Data for crystals that contain sulfur: calculated formation energy, refractive index and density

This table collects calculated formation energy, refractive index and density for 8 crystals that contain sulfur. The method throughout is LDA, and the program is the unnamed code. Unlike the other columns, the mean atomic mass was not calculated but simply taken from the formula.

```
crystal     structure  mean atomic mass (u)  formation energy (eV/atom)  long-wavelength refractive index  density (g/cm³)
Zn4TeSe2S       I-42m                  72.4                       -0.64                              2.77              5.5
Mg2HgSeS2          Cm                  65.4                       -1.02                              2.41              4.6
Mg6TeSe3S2       P3m1                  47.9                       -1.25                              2.20              3.2
Li3PSe3S           Cm                  40.1                       -0.83                              2.32              3.2
Li3PSe2S2        Fmm2                  34.2                       -0.90                              2.24              2.9
TeSO6             R-3                  32.0                       -0.98                              2.44              5.7
Li3PSeS3           Cm                  28.4                       -0.97                              2.19              2.5
Li3PS4          I-42m                  22.5                       -1.04                              2.12              2.0
```

As a rule, crystals with a higher density also have a higher refractive index, though the tendency is not strict. Compare Mg6TeSe3S2 with Li3PSe2S2: the density of Mg6TeSe3S2 is higher (3.2 g/cm³ against 2.9 g/cm³), while its refractive index is lower (2.20 against 2.24). This runs against the tendency. Calculations of this kind do not show whether all of these crystals can be made. Some of them exist only on paper.